# Crystals with the fcc structure: calculated Poisson's ratio, lattice parameter a and transverse speed of sound

We calculated the Poisson's ratio, lattice parameter a and transverse speed of sound of 8 crystals with the fcc structure with PET-OMAD-S as implemented in UPET, and the table that follows reports the values obtained.

| crystal | Poisson's ratio | a (Å) | transverse speed of sound (km/s) |
|---|---|---|---|
| Au | 0.447 | 4.077 | 0.954 |
| Mn | 0.369 | 3.461 | 3.007 |
| Cu | 0.347 | 3.564 | 2.354 |
| Mg | 0.320 | 4.483 | 3.047 |
| Sc | 0.290 | 4.551 | 2.754 |
| Fe | 0.230 | 3.404 | 4.584 |
| Ir | 0.225 | 3.829 | 3.382 |
| Be | 0.172 | 3.164 | 7.717 |

On the whole, the Poisson's ratio is lower where the transverse speed of sound is higher, even if not every pair of crystals follows this pattern. An exception to the trend appears when Mn is compared with Cu. The transverse speed of sound of Mn, 3.007 km/s, is higher than that of Cu, 2.354 km/s, and still its Poisson's ratio is higher, 0.369 against 0.347.